### Calculated mean nearest-neighbour distance and work function of films with (111) faces that contain palladium

The table lists the mean nearest-neighbour distance and work function of 8 films with (111) faces that contain palladium. All values were calculated with PBE in VASP 6.6.1.

| crystal | crystal structure | film | mean nearest-neighbour distance (Å) | work function (eV) |
|---|---|---|---|---|
| Mg2Cd3Pd3(111) | – | 10 Å, Pd at the surface | 2.740 | 4.2 |
| PdPt3(111) | Cu3Au type | 6.9 Å | 2.783 | 5.6 |
| Fe5Ni9Pd6(111) | – | 10 Å, Pd at the surface | 2.481 | 5.1 |
| Fe3Pd(111) | Cu3Au type | 6.5 Å | 2.581 | 4.7 |
| LiPd3(111) | Cu3Au type | 4.5 Å | 2.711 | 4.7 |
| Co3Ni3Pd2(111) | – | 8 Å, Co at the surface | 2.486 | 5.0 |
| CoPd3(111) | Cu3Au type | 8.9 Å | 2.641 | 5.0 |
| Ni3Pd(111) | Cu3Au type | 6.3 Å | 2.518 | 5.0 |

No clear tendency links the mean nearest-neighbour distance to the work function here. No crystal in the table exceeds the mean nearest-neighbour distance of PdPt3(111), which is 2.783 Å. None falls below that of Fe5Ni9Pd6(111), which is 2.481 Å.